Work function, density of states near the Fermi level and surface energy of films that contain titanium

For 15 films that contain titanium, the table gives the work function, density of states near the Fermi level and surface energy as calculated with r2SCAN using GPAW.

```
crystal	crystal structure	film	work function (eV)	DOS within 0.2 eV of the Fermi level (states/eV per atom)	surface energy (J/m²)
TiPtGe2(010)	Pmc2_1	19.3 Å	4.8	0.55	1.409
TiAl(100)	P4/nmm	7.0 Å	3.5	0.82	1.794
TiAlNi2(110)	Heusler	4.1 Å	4.4	1.01	1.993
TiCu2(001)	Cmcm	4.4 Å	4.6	0.63	1.726
TiTaC2(110)	P4/mmm	8.8 Å	3.8	0.21	1.653
TiSiGe(010)	Fdd2	4.3 Å	4.2	0.67	1.603
TiMoC(100)	I-4m2	8.5 Å	4.0	0.72	2.243
TiNbO4(100)	I-4m2	7.8 Å	3.7	0.26	0.784
TiAl2(010)	Pmmn	7.5 Å	4.0	0.70	1.623
TiGe2(010)	Fddd	8.5 Å	4.5	0.48	1.336
TiNbSi4(001)	C2/m	14.3 Å	4.4	0.44	1.581
Ti3Al2Mo(10-10)	P-3m1	11.6 Å	4.0	0.65	2.405
ScTi2N3(010)	Immm	8.6 Å	2.4	0.33	1.399
TiSb2(101)	I4/mcm	10.8 Å	4.3	0.56	0.950
TiNbCu2(110)	P4mm	8.8 Å	4.4	0.82	2.083
```

Sorting the table by density of states near the Fermi level leaves the work function without a clear pattern. For the 3 crystals that contain germanium, the mean work function comes to 4.5 eV. For the others it comes to 4.0 eV.